The table below lists the work function, mean nearest-neighbour distance and surface energy of 7 films with (10-10) faces. All values were calculated with PBE in VASP.

| crystal | crystal structure | film | work function (eV) | mean nearest-neighbour distance (Å) | surface energy (J/m²) |
|---|---|---|---|---|---|
| TaSiC2(10-10) | P6_3mc | 8.3 Å | 4.03 | 1.9177 | 1.5 |
| Al(10-10) | hcp | 4.9 Å | 4.12 | 2.7517 | 0.7 |
| MnBi(10-10) | NiAs type | 7.5 Å | 4.33 | 2.7921 | 0.6 |
| Co2Pd(10-10) | P6_3/mmc | 14.5 Å | 4.46 | 2.4368 | 1.9 |
| Ni(10-10) | hcp | 8.6 Å | 4.95 | 2.4353 | 1.9 |
| Ir(10-10) | hcp | 14.3 Å | 5.45 | 2.6918 | 2.3 |
| LiC6(10-10) | P6/mmm | 11.2 Å | 5.50 | 1.5157 | 3.7 |

Of all entries, LiC6(10-10) shows the largest work function, at 5.50 eV, while TaSiC2(10-10) shows the smallest work function, at 4.03 eV. Looking down the table, one sees that the surface energy mostly follows the work function: crystals with a larger work function usually have a higher surface energy.

A comparison of MnBi(10-10) with TaSiC2(10-10) runs against this tendency: MnBi(10-10) has a larger work function (4.33 eV against 4.03 eV), and yet its surface energy, 0.6 J/m², is lower than the 1.5 J/m² of TaSiC2(10-10). Ir(10-10) and LiC6(10-10) have nearly the same work function (5.45 eV and 5.50 eV), but their surface energy differs clearly: 2.3 J/m² for Ir(10-10) and 3.7 J/m² for LiC6(10-10).